# Crystals that contain tungsten: Fermi velocity and density of states near the Fermi level

This table covers 7 crystals that contain tungsten. Their Fermi velocity and density of states near the Fermi level were calculated in FLEUR MaX-R8.1 at the revPBE level. Before these calculations, the crystal structures were relaxed with PBEsol. Unlike the other columns, the mean atomic mass follows directly from the formula.

\begin{tabular}{lrrrr}
\hline
crystal & structure & mean Fermi velocity (×10⁵ m/s) & DOS within 0.2 eV of the Fermi level (states/eV per atom) & mean atomic mass (u) \\
\hline
CoW & Pmma & 3.8 & 0.84 & 121.4 \\
WN & wurtzite & 4.0 & 0.67 & 98.9 \\
WMo & Cmmm & 7.8 & 0.54 & 139.9 \\
CoIrRuW & Pmmm & 4.8 & 0.51 & 134.0 \\
NbWMo2 & Heusler & 6.9 & 0.49 & 117.2 \\
TaWMo & I4mm & 8.2 & 0.38 & 153.6 \\
HfWCN & P3m1 & 3.6 & 0.37 & 97.1 \\
\hline
\end{tabular}

In this table, density of states near the Fermi level and Fermi velocity show no clear relation.